Crystals that contain hafnium: density, formation energy and mean nearest-neighbour distance

What follows are the calculated density, formation energy and mean nearest-neighbour distance of 10 crystals that contain hafnium. The method was PET-MAD-S 1.6, and the program was UPET 0.3.1. The mean atomic mass needs no simulation. Each formula determines it.

| crystal | density (g/cm³) | mean atomic mass (u) | formation energy (eV/atom) | mean nearest-neighbour distance (Å) |
|---|---|---|---|---|
| Hf4AlGa (P4/nbm) | 11.283 | 135.1 | −0.397 | 2.7849 |
| ZrHfSiGe (Pmm2) | 8.360 | 92.6 | −0.520 | 2.7202 |
| Hf2Si3Ge5 (I-4m2) | 5.525 | 80.4 | 0.306 | 2.4654 |
| Hf2SN (P4/mmm) | 11.723 | 100.8 | −1.291 | 2.4201 |
| Zr3HfC4 (Cmmm) | 7.982 | 62.5 | −1.071 | 2.3467 |
| CsKHfF6 (P3m1) | 4.830 | 51.6 | −3.705 | 2.2049 |
| HfRuN2 (P-6m2) | 11.953 | 76.9 | −0.367 | 2.2015 |
| HfW2N3 (P-3m1) | 15.260 | 98.0 | −0.516 | 2.1794 |
| ScHfN2F (P-6m2) | 6.887 | 54.1 | −1.920 | 2.0680 |
| HfSi7C8 (P3m1) | 4.435 | 29.4 | −0.259 | 1.9015 |

Of all the crystals here, Hf2Si3Ge5 has the highest formation energy, at 0.306 eV/atom. CsKHfF6 has the lowest, at −3.705 eV/atom. Knowing the mean atomic mass of a crystal here says little about its formation energy. Among the crystals, 3 contain silicon. Their mean formation energy is −0.158 eV/atom, compared with −1.324 eV/atom for the others.